C-axis Drude plasma energy and density of states near the Fermi level for crystals that contain nickel

The table lists 7 crystals that contain nickel with their c-axis Drude plasma energy and density of states near the Fermi level. All values were calculated with PBEsol in VASP.

```
crystal     structure  c-axis Drude plasma energy (eV)  DOS within 0.2 eV of the Fermi level (states/eV per atom)
YNi2SiB2       I4/mmm                              4.6                                                      0.342
Fe2NiPt        I4/mmm                              5.8                                                      0.617
NiCu2AuSn2       I4mm                              4.5                                                      0.342
Ni2Rh       CdI2 type                              6.3                                                      1.610
YNi2GeB2       I4/mmm                              4.9                                                      0.342
NiCu5           P-6m2                              5.8                                                      0.452
NiRu2           P-62m                              5.3                                                      1.147
```

In most cases, the crystal with the higher density of states near the Fermi level also has the higher c-axis Drude plasma energy. Some pairs break this pattern. Against the trend, the c-axis Drude plasma energy of NiRu2 is lower than that of NiCu5, at 5.3 eV against 5.8 eV. This holds although the density of states near the Fermi level of NiRu2 is higher, at 1.147 states/eV per atom against 0.452 states/eV per atom.